For 11 crystals that contain arsenic, the table gives the minimum optical phonon frequency, formation energy and mean nearest-neighbour distance as obtained from PET-OMAD-S calculations carried out with UPET 0.3.1.

```
crystal       structure  min. optical phonon at Γ (cm⁻¹)  formation energy (eV/atom)  mean nearest-neighbour distance (Å)
In2BiAs           I-42d                            27.72                       -0.06                               2.7154
CdSnBiAs            R3m                            30.67                        0.01                               2.6872
In4AsP3             R3m                            38.99                       -0.20                               2.5550
In3AsP2            P3m1                            42.81                       -0.20                               2.5597
AlGaBiAs            R3m                            45.31                       -0.05                               2.5404
Al3GaInAs5         Imm2                            48.23                       -0.35                               2.4787
Li2Ga2InAs         P3m1                            48.72                       -0.26                               2.7015
Al2BAs3            P3m1                            61.15                       -0.10                               2.2654
Ti2AlPt2As       Pmn2_1                            63.29                       -0.81                               2.5199
Al3Ga2AsN4          R3m                            66.64                       -0.72                               1.9651
ScAl2Ga4AsN8      I-4m2                            79.43                       -0.69                               1.9423
```

On the whole, the mean nearest-neighbour distance is smaller where the minimum optical phonon frequency is higher. Li2Ga2InAs and In4AsP3 go against this trend. Li2Ga2InAs has the higher minimum optical phonon frequency of the two (48.72 cm⁻¹ against 38.99 cm⁻¹), yet its mean nearest-neighbour distance, 2.7015 Å, is larger than that of In4AsP3, 2.5550 Å. The mean minimum optical phonon frequency is 60.67 cm⁻¹ for the 6 crystals that contain aluminium and 37.78 cm⁻¹ for all other crystals in the table. A calculation of this kind does not establish that a crystal can be made, and some of the crystals considered here exist only on paper.